# Minimum direct gap, Young's modulus and longitudinal speed of sound for a set of crystals that contain hafnium

For 11 crystals that contain hafnium, the table gives the minimum direct gap, Young's modulus and longitudinal speed of sound. These are calculated values, obtained with PBEsol in VASP 6.6.1.

| crystal | structure | minimum direct gap (eV) | Young's modulus (GPa) | longitudinal speed of sound (km/s) |
|---|---|---|---|---|
| ZrHfSi2O8 | I-4m2 | 5.17 | 276.02 | 7.97 |
| BaSrHf2O6 | I-42m | 3.88 | 251.32 | 6.08 |
| HfGeO4 | I-4m2 | 3.39 | 163.40 | 6.13 |
| BaSrHfTiO6 | F-43m | 2.43 | 270.77 | 6.82 |
| HfSnO4 | Cmmm | 2.29 | 251.78 | 6.45 |
| HfSi2SnO8 | Pmmm | 1.89 | 296.24 | 7.72 |
| HfGe2SnO8 | Cmmm | 1.77 | 283.03 | 7.10 |
| LiHfAlPd | F-43m | 1.33 | 190.55 | 5.16 |
| Hf2NiPtGe2 | R3m | 1.28 | 191.30 | 4.64 |
| HfSnSe4 | I-4 | 1.12 | 19.16 | 2.07 |
| HfWO5 | Pmma | 0.17 | 224.28 | 6.16 |

- At 7.97 km/s, ZrHfSi2O8 tops the table in longitudinal speed of sound, while HfSnSe4 sits at the bottom with 2.07 km/s.
- As a rough rule in this set, the higher the longitudinal speed of sound, the higher the Young's modulus, with some pairs breaking the pattern.
- Compare HfGeO4 with Hf2NiPtGe2. The longitudinal speed of sound is 6.13 km/s for HfGeO4 and 4.64 km/s for Hf2NiPtGe2, so HfGeO4 has the higher longitudinal speed of sound. Even so, its Young's modulus is lower: 163.40 GPa against 191.30 GPa.
- For the 8 entries that contain oxygen, the longitudinal speed of sound averages 6.80 km/s. For all other entries the average is 3.96 km/s.